### Results for crystals that contain tin: mean nearest-neighbour distance and formation energy

This table holds mean nearest-neighbour distance and formation energy of 18 crystals that contain tin, each computed with PBE+D3(BJ) using VASP 6.6.1.

| crystal | structure | mean nearest-neighbour distance (Å) | formation energy (eV/atom) |
|---|---|---|---|
| InAg2Sn | P2/m | 2.95 | 0.02 |
| GeSnSb4Se8 | Cm | 2.78 | -0.29 |
| MoSnTe2Se2 | P3m1 | 2.74 | -0.20 |
| HfSn3Se8 | P2/m | 2.71 | -0.58 |
| GeSn3Se6S2 | P-3m1 | 2.66 | -0.34 |
| ZrSnSe2S2 | Cm | 2.61 | -0.91 |
| SiSnSe4 | P-3m1 | 2.60 | -0.31 |
| Sn5SeS9 | P3m1 | 2.59 | -0.51 |
| CdSnSbP | R3m | 2.59 | 0.00 |
| Ti2TaSnSe8 | P2/m | 2.58 | -0.80 |
| PtSn2Se6 | R-3 | 2.57 | -0.40 |
| TaRe2SnSe3S5 | P3m1 | 2.50 | -0.40 |
| W2SnS6 | P3m1 | 2.47 | -0.61 |
| Mo3SnS8 | P-6m2 | 2.45 | -0.73 |
| Ti3SnS8 | P-3m1 | 2.44 | -1.13 |
| ZnSn2O3 | P4/nmm | 2.17 | -1.25 |
| CaZnSn2O4 | P4mm | 2.15 | -1.67 |
| Cd2GeSnO6 | R3 | 2.00 | -1.47 |

The mean nearest-neighbour distance and the formation energy tend to rise together, with some exceptions. The comparison between ZrSnSe2S2 and TaRe2SnSe3S5 breaks the pattern. The mean nearest-neighbour distance is 2.61 Å for ZrSnSe2S2 and 2.50 Å for TaRe2SnSe3S5, but the formation energy of ZrSnSe2S2, -0.91 eV/atom, is lower than the -0.40 eV/atom found for TaRe2SnSe3S5. ZrSnSe2S2 and CdSnSbP have nearly the same mean nearest-neighbour distance (2.61 Å and 2.59 Å), but their formation energy differs clearly: -0.91 eV/atom against 0.00 eV/atom. Of all entries, InAg2Sn has the highest formation energy at 0.02 eV/atom, while CaZnSn2O4 has the lowest at -1.67 eV/atom.